Sheets that contain tellurium compared by band gap and ionisation energy

Here we have 10 sheets that contain tellurium, and for each one the band gap and ionisation energy were calculated with rVV10, using VASP.

```json
[
  {"crystal": "Sc4Te5Se", "form": "2 layers", "band gap (eV)": 0.403, "ionisation energy (eV)": 5.37},
  {"crystal": "CrSiTe3", "form": "2 layers", "band gap (eV)": 0.541, "ionisation energy (eV)": 5.15},
  {"crystal": "ThTe3", "form": "2 layers", "band gap (eV)": 0.453, "ionisation energy (eV)": 5.60},
  {"crystal": "As2Te2S", "form": "single layer", "band gap (eV)": 0.864, "ionisation energy (eV)": 5.16},
  {"crystal": "SnSb2Te4", "form": "parallel, Te over Sb", "band gap (eV)": 0.421, "ionisation energy (eV)": 4.92},
  {"crystal": "WMoTe4", "form": "single layer", "band gap (eV)": 1.021, "ionisation energy (eV)": 4.92},
  {"crystal": "Bi2Te3", "form": "single layer", "band gap (eV)": 0.801, "ionisation energy (eV)": 5.51},
  {"crystal": "ThTe2I2", "form": "2 layers", "band gap (eV)": 0.917, "ionisation energy (eV)": 5.51},
  {"crystal": "MoTe2", "form": "single layer", "band gap (eV)": 1.032, "ionisation energy (eV)": 5.02},
  {"crystal": "GeBiTe3", "form": "single layer", "band gap (eV)": 0.880, "ionisation energy (eV)": 5.41}
]
```

Of all the crystals here, the band gap is largest for MoTe2 (1.032 eV) and smallest for Sc4Te5Se (0.403 eV). If you try to line up the ionisation energies against the band gaps, no clear pattern comes out for these crystals. CrSiTe3 and As2Te2S have nearly the same ionisation energy, 5.15 eV and 5.16 eV, yet their band gaps are clearly apart, at 0.541 eV and 0.864 eV.